Crystals of space group P6_3/mmc: volume per atom and shear modulus

For 8 crystals of space group P6_3/mmc, the volume per atom and shear modulus were calculated with LDA in SIESTA and collected in the table below.

```
crystal,volume per atom (Å³),shear modulus (GPa)
LiTaO2,9.128,125.71
InCuO2,13.303,31.53
GaS,20.746,23.87
WSe2,19.804,48.50
NaAuSe,21.499,14.38
HfSe2,23.529,17.73
ZrSe2,24.123,14.79
RuSe2,19.207,18.77
```

The crystals with the larger volume per atom generally had the lower shear modulus. Compared with RuSe2, GaS had a larger volume per atom, 20.746 Å³ against 19.207 Å³, but a higher shear modulus, 23.87 GPa against 18.77 GPa, contrary to the tendency. A mean shear modulus of 22.83 GPa was found for the 5 crystals that contain selenium, compared with 60.37 GPa for the remainder. As is usual with LDA, the volumes were expected to come out slightly smaller than measured, and the densities slightly too high.